Calculated minimum direct gaps of crystals that contain oxygen

The table lists minimum direct gaps for 12 crystals that contain oxygen, calculated with PBE0@PBE in GPAW. The geometries come from an earlier PBEsol relaxation. The mean atomic mass is taken from the formula rather than computed.

| crystal | minimum direct gap (eV) | mean atomic mass (u) |
|---|---|---|
| Ba3ZrSn2O9 (P-3m1) | 5.62 | 59.0 |
| AlGaO3 (C2/m) | 6.10 | 28.9 |
| NaAsCO (R3m) | 4.52 | 31.5 |
| Li2PbSb2O7 (I4/mmm) | 3.17 | 48.0 |
| LuTaO4 (Pc) | 6.32 | 70.0 |
| Cs3NbO8 (I-42m) | 6.08 | 51.6 |
| BaHf2PbO6 (P4/mmm) | 5.69 | 79.8 |
| Y3GaO6 (Cmc2_1) | 6.39 | 43.2 |
| YTaO4 (P-4m2) | 5.44 | 55.6 |
| K3Ta2NbO9 (P4/mmm) | 4.76 | 47.7 |
| RbTlO (P4/nmm) | 2.53 | 101.9 |
| TaNbSb2O10 (Pm) | 4.54 | 48.4 |

Y3GaO6 shows the largest minimum direct gap here (6.39 eV), while RbTlO shows the smallest (2.53 eV). Sorting by the mean atomic mass gives no clear trend in the minimum direct gap. Similar mean atomic mass, different minimum direct gap: Li2PbSb2O7 has 48.0 u and 3.17 eV, K3Ta2NbO9 has 47.7 u and 4.76 eV.